## Data brief: electron affinity and band gap of single layers

Calculated values of electron affinity and band gap are given for 14 single layers. The calculations used PBE+D3(BJ) in VASP.

| crystal | electron affinity (eV) | band gap (eV) |
|---|---|---|
| MnReS4 | 4.7 | 0.99 |
| Cd2HgCl6 | 4.8 | 2.89 |
| PtTe2 | 4.0 | 0.65 |
| NbMoS4 | 5.8 | 0.00 |
| BiSb7Te12 | 4.2 | 0.79 |
| BiIO | 4.7 | 1.60 |
| AuBr | 3.4 | 1.95 |
| Bi2Te3 | 4.3 | 1.06 |
| GdYBr6 | 5.1 | 2.35 |
| HfSn3Se8 | 5.7 | 0.30 |
| ScBiS3 | 4.4 | 2.13 |
| InCuTe2 | 3.8 | 0.83 |
| Bi5SbTe8Se | 4.4 | 0.83 |
| LiHf2CuSe5 | 4.2 | 0.39 |

The band gap does not follow the electron affinity in any clear way here. Averaged over the 5 crystals that contain tellurium, the electron affinity is 4.1 eV. The remaining crystals average 4.8 eV.